Here we look at 8 films with (001) faces. For each of them the table gives the minimum direct gap, electron affinity and ionisation energy, calculated with HSE06@PBE in GPAW 26.7.0. These calculations start from structures that had been relaxed with PBEsol, not with the method used for the values themselves.

```
crystal,crystal structure,film,minimum direct gap (eV),electron affinity (eV),ionisation energy (eV)
ZrO2(001),–,"8 Å, Zr at the surface",5.00,1.4,6.39
Bi2O3(001),Pccn,5.6 Å,2.53,4.7,7.22
PbSe(001),rock salt,9.1 Å,1.09,3.6,4.65
PbI2(001),rutile,7.1 Å,2.28,3.8,6.02
PtI2(001),P2_1/c,10.0 Å,1.30,5.2,6.30
LiAgF4(001),P2_1/c,8.1 Å,3.26,7.4,10.62
Si(001),diamond,"21.8 Å, H-capped",1.40,3.7,5.11
RbLiF2(001),C2/c,3.9 Å,6.98,0.9,7.85
```

If we compare the minimum direct gap with the ionisation energy, we see a general tendency for a larger minimum direct gap to come with a higher ionisation energy. An exception is ZrO2(001). Its minimum direct gap (5.00 eV) is larger than that of Bi2O3(001) (2.53 eV), while its ionisation energy (6.39 eV) is lower than that of Bi2O3(001) (7.22 eV). Among the crystals in the table, LiAgF4(001) has the highest ionisation energy (10.62 eV), and PbSe(001) has the lowest ionisation energy (4.65 eV).